We computed net spin moments per atom with LDA in GPAW for 13 crystals of two elements, and the table gives the results. The structures used here had already been relaxed with PBEsol. The formula alone gives the mean atomic mass, so that column does not depend on the calculations.

| crystal | net moment per atom (μB) | mean atomic mass (u) |
|---|---|---|
| MnB2 (P6/mmm) | 0.000 | 25.52 |
| MnSe (rock salt) | 0.000 | 66.95 |
| Cr2Se3 (R-3) | 0.002 | 68.18 |
| Co4B3 (C2/c) | 0.070 | 38.31 |
| Ti3Fe5 (Im-3m) | 0.521 | 52.85 |
| Fe3O4 (Fd-3m) | 0.558 | 33.08 |
| MnTe2 (Pa-3) | 0.844 | 103.38 |
| AlCo3 (Fm-3m) | 0.932 | 50.95 |
| Mn3Ga (Cu3Au type) | 0.988 | 58.63 |
| AlCo4 (R-3m) | 1.024 | 52.54 |
| CoNi (Fd-3m) | 1.107 | 58.81 |
| Co5Pd (R32) | 1.418 | 66.85 |
| Fe7Mo (Im-3m) | 1.685 | 60.86 |

Compare Cr2Se3 and Co5Pd: almost equal in mean atomic mass (68.18 u against 66.85 u), but well apart in net spin moment per atom (0.002 μB against 1.418 μB). The mean atomic mass and the net spin moment per atom appear to vary independently across this table.